Calculations with PBE in VASP provided the net spin moment per atom and mean nearest-neighbour distance of 6 films with (0001) faces that contain iridium, which are summarized in the table below.

```
crystal       crystal structure                     film  net moment per atom (μB)  mean nearest-neighbour distance (Å)
NiPdIr(0001)                  –  13 Å, Pd at the surface                     0.188                                 2.59
NiIr2(0001)           CdI2 type                   19.2 Å                     0.088                                 2.58
NiRhIr(0001)                  –  13 Å, Rh at the surface                     0.418                                 2.57
Co5Ir2(0001)                  –  14 Å, Ir at the surface                     1.258                                 2.48
Co2Ir(0001)                   –  12 Å, Ir at the surface                     1.190                                 2.47
Co3Ir(0001)            P6_3/mmc                    4.1 Å                     1.544                                 2.46
```

When the crystals are compared pairwise, the one with the larger mean nearest-neighbour distance mostly has the smaller net spin moment per atom. Not every pair follows the rule. For NiPdIr(0001) the mean nearest-neighbour distance is 2.59 Å and for NiIr2(0001) it is 2.58 Å, yet the net spin moment per atom of NiPdIr(0001) (0.188 μB) is larger than that of NiIr2(0001) (0.088 μB). At the upper end of the net spin moment per atom column stands Co3Ir(0001) with 1.544 μB. At the lower end stands NiIr2(0001) with 0.088 μB.